### Density and mean nearest-neighbour distance of crystals that contain zirconium

The density and mean nearest-neighbour distance tabulated here were calculated for 13 crystals that contain zirconium. The calculations used HISS+SOC and were run in the unnamed plane-wave code. The column for mean atomic mass follows from each formula alone and is independent of the calculations.

```
crystal     structure  density (g/cm³)  mean atomic mass (u)  mean nearest-neighbour distance (Å)
Zr6TeSe5        P-62m            7.331                    89                               2.7305
ZrNiSi2        Pmn2_1            6.098                    52                               2.4269
ZrTe        NiAs type            7.740                   109                               2.9092
ZrV2C            Cmcm            6.747                    51                               2.2610
ZrS2           Pca2_1            4.315                    52                               2.5370
Zr2TeSe          Amm2            7.488                    97                               2.7733
ZrGe2            Cmcm            7.319                    79                               2.6616
ZrTaAlC        P6_3mc            8.375                    78                               2.3710
Zr3Te2Se         Cmcm            7.559                   101                               2.8111
Zr4Si3Ge5          Cm            6.484                    68                               2.6189
ZrHfTi2Si4         Pm            6.305                    60                               2.5093
ZrSi2            Cmcm            4.965                    49                               2.5572
ZrSe        NiAs type            7.245                    85                               2.7346
```

In terms of mean nearest-neighbour distance, ZrTe (2.9092 Å) and ZrV2C (2.2610 Å) mark the two ends of the range. There is a general tendency for the mean atomic mass to be higher where the mean nearest-neighbour distance is larger, although the pattern is not strict. One departure from the trend involves ZrSi2 and ZrTaAlC. The mean nearest-neighbour distance is 2.5572 Å for ZrSi2 and 2.3710 Å for ZrTaAlC, whereas the mean atomic mass is 49 u and 78 u respectively, so the mean atomic mass of ZrSi2 is lower despite its larger mean nearest-neighbour distance.